In this example, 10 films that contain nitrogen are compared. Their work function, mean nearest-neighbour distance and density of states near the Fermi level were calculated with PBEsol, using VASP.

```
crystal         crystal structure   film  work function (eV)  mean nearest-neighbour distance (Å)  DOS within 0.2 eV of the Fermi level (states/eV per atom)
Ti2N(100)                  rutile  9.8 Å               3.357                                2.035                                                      1.050
TiMoN(110)                 I4_1md  5.9 Å               3.599                                1.964                                                      0.953
WMoN(11-20)                   R3m  4.3 Å               4.221                                1.982                                                      0.797
NbN(10-10)              NiAs type  5.1 Å               3.603                                2.115                                                      0.781
ZrHfN2(010)                  C2/m  4.7 Å               3.736                                2.098                                                      0.650
MoN(11-20)                WC type  8.5 Å               4.393                                2.107                                                      0.625
TiNbN2(10-10)               P-3m1  5.0 Å               4.111                                2.041                                                      0.616
ZrHf2TiN4(010)               C2/m  7.9 Å               3.317                                2.102                                                      0.561
InN(110)                rock salt  4.9 Å               4.675                                2.272                                                      0.366
GaInSbN(11-20)                R3m  9.7 Å               4.303                                2.145                                                      0.124
```

The smallest mean nearest-neighbour distance in this set, 1.964 Å, belongs to TiMoN(110), and the largest mean nearest-neighbour distance, 2.272 Å, belongs to InN(110). It can be seen that mean nearest-neighbour distance and density of states near the Fermi level mostly run in opposite directions: the crystals with a larger mean nearest-neighbour distance usually have a lower density of states near the Fermi level.

Not all crystals follow the trend, as NbN(10-10) and TiNbN2(10-10) show. The mean nearest-neighbour distance is larger for NbN(10-10) (2.115 Å versus 2.041 Å), but the density of states near the Fermi level of NbN(10-10), 0.781 states/eV per atom, is higher than that of TiNbN2(10-10), 0.616 states/eV per atom. The mean nearest-neighbour distance of Ti2N(100) (2.035 Å) is close to that of TiNbN2(10-10) (2.041 Å). Their density of states near the Fermi level, however, differs clearly, with 1.050 states/eV per atom for Ti2N(100) against 0.616 states/eV per atom for TiNbN2(10-10).